### Minimum direct gaps for a set of crystals of three elements

For 9 crystals of three elements, minimum direct gaps were calculated with CP2K 2026.2 at the PBE+D3 level, and the results are collected below. These results rest on structures relaxed earlier with PBE. The mean atomic mass is not a calculated result but follows from the formula.

```
crystal  structure  minimum direct gap (eV)  mean atomic mass (u)
ZnSiN2      Pna2_1                      3.5                    30
CaGa4O7       C2/c                      2.5                    36
Si7SnC8        R3m                      2.2                    26
AlGa2N3       P3m1                      2.2                    35
SiSnC2        P3m1                      2.1                    43
NaInO2        R-3m                      1.9                    42
InHO2       Pmn2_1                      1.7                    37
CdSnO3         R32                      0.6                    56
CdSnO3        C2/m                      0.3                    56
```

The largest minimum direct gap in the table belongs to ZnSiN2, at 3.5 eV, and the smallest to CdSnO3 (C2/m), at 0.3 eV. Crystals with a higher mean atomic mass mostly have a smaller minimum direct gap, though not in every case. Against this trend, SiSnC2 has a higher mean atomic mass than InHO2 (43 u and 37 u), but its minimum direct gap of 2.1 eV is larger than the 1.7 eV of InHO2. On average, the minimum direct gap comes to 1.4 eV for the 5 crystals that contain oxygen, against 2.5 eV for the rest.